The table lists the densities of states near the Fermi level of 16 crystals of four elements, calculated with PBE in SIESTA. These calculations started from structures that had already been relaxed with PBEsol. Mean atomic masses were taken from the formulas and did not come from the calculations.

| crystal | structure | DOS within 0.2 eV of the Fermi level (states/eV per atom) | mean atomic mass (u) |
|---|---|---|---|
| AlB4As2N3 | Cm | 0.210 | 26 |
| Cu2SiGeO6 | R3 | 0.899 | 32 |
| InB2PN2 | Imm2 | 0.084 | 33 |
| Na2AlInCl6 | P4/mmm | 0.144 | 40 |
| Ti3Co2NiSi3 | Amm2 | 0.738 | 45 |
| BaLaFe2O6 | R32 | 0.324 | 48 |
| ScVSiGe | Pmc2_1 | 0.396 | 49 |
| Li4InAgGe2 | R-3m | 0.311 | 49 |
| TiCdSeO2 | P4/mmm | 0.142 | 54 |
| LaFe2BiO6 | R32 | 0.525 | 56 |
| MnFeCoNi5 | Pmmm | 0.740 | 58 |
| La2VMoN4 | P-6m2 | 0.363 | 60 |
| LaCoPdSi2 | I-4m2 | 0.581 | 72 |
| Al2NiCuPt | P3m1 | 0.439 | 74 |
| Ca2Si2Te3Se3 | Cm | 0.287 | 76 |
| Mn2NiCuSb2 | R3m | 0.344 | 79 |

At 0.899 states/eV per atom, Cu2SiGeO6 showed the highest density of states near the Fermi level of the table. InB2PN2 showed the lowest density of states near the Fermi level, at 0.084 states/eV per atom. The density of states near the Fermi level showed no clear dependence on mean atomic mass across the table. The 3 crystals that contain cobalt had a mean density of states near the Fermi level of 0.686 states/eV per atom, the others one of 0.344 states/eV per atom.